### Properties of crystals that contain oxygen: maximum atomic spin moment and band gap on the k-point mesh

In the following table, 9 crystals that contain oxygen are compared by their maximum atomic spin moment and band gap on the k-point mesh, as calculated with r2SCAN in VASP 6.6.1. Before these calculations, all structures had been relaxed using PBE+U. Zero stands for any gap under 0.1 eV. The mean atomic mass is not a calculated result but follows directly from the chemical formula. Calculations of this kind do not show whether all of these crystals can be made, and some of them exist only on paper.

| crystal | structure | max. spin moment of an atom (μB) | gap on the k-point mesh (eV) | mean atomic mass (u) |
|---|---|---|---|---|
| CaTlNiO4 | P2_12_12_1 | 1.89 | 0.7 | 52 |
| CaV4Ag3O12 | Im-3 | 0.61 | 0.0 | 38 |
| NaCa3VO6 | R-3c | 0.00 | 2.1 | 26 |
| Y2Mn2O7 | Fd-3m | 2.97 | 1.6 | 36 |
| SrFe2P2O8 | R-3 | 3.66 | 0.2 | 30 |
| LuV4Cr3O12 | C2/m | 3.61 | 0.0 | 36 |
| Ta2Zn2CoO8 | C2/c | 2.71 | 1.6 | 52 |
| BaSrCrO4 | Pna2_1 | 1.83 | 1.4 | 49 |
| LaV4Cu3O12 | C2/m | 1.20 | 0.0 | 36 |

The maximum atomic spin moment and the band gap on the k-point mesh of these crystals show no evident connection. The 3 crystals that contain calcium have a mean maximum atomic spin moment of 0.83 μB, compared with 2.66 μB for the rest.